Computed density and mean nearest-neighbour distance for crystals of space group Pnma

For 9 crystals of space group Pnma, the density and mean nearest-neighbour distance were obtained from PBEsol calculations in Quantum ESPRESSO 7.5 and are collected in the following table. The mean atomic mass was obtained from the formula and not from the calculations.

| crystal | density (g/cm³) | mean atomic mass (u) | mean nearest-neighbour distance (Å) |
|---|---|---|---|
| La2TiO5 | 5.5 | 51 | 2.06 |
| AlNi | 6.0 | 43 | 2.44 |
| RuAs | 9.8 | 88 | 2.45 |
| TiIrSi | 10.4 | 89 | 2.47 |
| NbPtSi | 11.7 | 105 | 2.48 |
| Cu2Ge | 8.6 | 67 | 2.54 |
| Y3Ru | 6.0 | 92 | 2.75 |
| PbBr2 | 6.8 | 122 | 2.98 |
| TlPbBr3 | 6.8 | 130 | 3.06 |

A larger mean nearest-neighbour distance is generally accompanied by a higher mean atomic mass, although the trend is not strict. Contrary to this tendency, Cu2Ge has a larger mean nearest-neighbour distance than TiIrSi (2.54 Å against 2.47 Å), while its mean atomic mass is lower (67 u against 89 u). For AlNi and RuAs, the mean nearest-neighbour distance is practically identical, at 2.44 Å and 2.45 Å, whereas the mean atomic mass differs markedly, at 43 u and 88 u. Of all entries, TlPbBr3 shows the largest mean nearest-neighbour distance (3.06 Å) and La2TiO5 the smallest (2.06 Å).